Calculated density, lattice parameter a and basal-plane product of resistivity and mean free path of crystals of space group P-3m1

For 6 crystals of space group P-3m1, the density, lattice parameter a and basal-plane product of resistivity and mean free path given below were obtained from PBE calculations performed with GPAW.

| crystal | density (g/cm³) | a (Å) | basal-plane product of resistivity and mean free path (×10⁻¹⁶ Ω m²) |
|---|---|---|---|
| SrAl2Si2 | 2.87 | 4.21 | 67.9 |
| SrAl2Ga2 | 3.77 | 4.24 | 14.1 |
| SrAl2Ge2 | 4.02 | 4.27 | 74.1 |
| TaNbC2 | 10.46 | 3.14 | 13.6 |
| TaMoC2 | 11.22 | 3.01 | 8.7 |
| HfTaC2 | 12.70 | 3.21 | 12.7 |

The largest basal-plane product of resistivity and mean free path in the table is that of SrAl2Ge2, at 74.1 ×10⁻¹⁶ Ω m², whereas TaMoC2, at 8.7 ×10⁻¹⁶ Ω m², has the smallest. The basal-plane product of resistivity and mean free path tends to be larger where the lattice parameter a is larger, although the trend is not strict. Not all crystals follow this pattern. The lattice parameter a is larger for SrAl2Ga2 (4.24 Å) than for SrAl2Si2 (4.21 Å), whereas the basal-plane product of resistivity and mean free path of SrAl2Ga2 (14.1 ×10⁻¹⁶ Ω m²) is smaller than that of SrAl2Si2 (67.9 ×10⁻¹⁶ Ω m²). For the 3 crystals that contain tantalum, the mean basal-plane product of resistivity and mean free path amounts to 11.7 ×10⁻¹⁶ Ω m². The remaining crystals average 52.0 ×10⁻¹⁶ Ω m².